**Table of mean nearest-neighbour distance, density and band gap for crystals of three elements**

The mean nearest-neighbour distance, density and band gap in this table come from PBE+D3 calculations in VASP and cover 20 crystals of three elements. The mean atomic mass needs no calculation and follows directly from each formula.

```
crystal,structure,mean nearest-neighbour distance (Å),mean atomic mass (u),density (g/cm³),band gap (eV)
Al2PN,P-6m2,2.113,25,2.5,0.0
AlBP2,P-4m2,2.115,25,2.6,0.7
Mg3Zn2O5,I4/mmm,2.106,28,4.9,2.1
Mg4HgO5,Immm,2.095,38,5.9,0.8
Al2SeS,P-6m2,2.389,41,2.9,1.3
AlB3As4,P-6m2,2.081,45,3.6,0.0
Zn2SeS,P-4m2,2.372,60,4.8,1.6
BaSnO3,cubic perovskite,2.251,61,7.0,0.6
In2PN,P-6m2,2.330,69,5.3,0.0
Sn2SeS3,Cm,2.613,69,4.7,1.0
K2SeBr6,Fm-3m,2.844,71,3.6,1.6
AlInGe,P6_3/mmc,2.767,71,5.2,0.0
CdSnP2,I-42d,2.539,73,4.8,0.4
Ga3InAs4,P-43m,2.506,78,5.3,0.0
Ga3SbAs2,I-4m2,2.520,80,5.3,0.0
GaInAs2,P-4m2,2.535,84,5.3,0.0
Cd2TeS,P-4m2,2.635,96,5.4,0.5
InAlSb2,P-4m2,2.732,96,4.9,0.4
Zn3CdTe4,Amm2,2.667,102,5.7,0.9
Hg2TeS,P-4m2,2.653,140,7.7,0.0
```

Where the mean nearest-neighbour distance is larger, the mean atomic mass is usually higher too. K2SeBr6 does not fit the trend. Compared with Cd2TeS, its mean nearest-neighbour distance is larger (2.844 Å against 2.635 Å), while its mean atomic mass is lower (71 u against 96 u). AlInGe and GaInAs2 likewise do not fit. Of the two, AlInGe has the larger mean nearest-neighbour distance, 2.767 Å as opposed to 2.535 Å, yet I get a mean atomic mass of 71 u for AlInGe, which is lower than the 84 u of GaInAs2.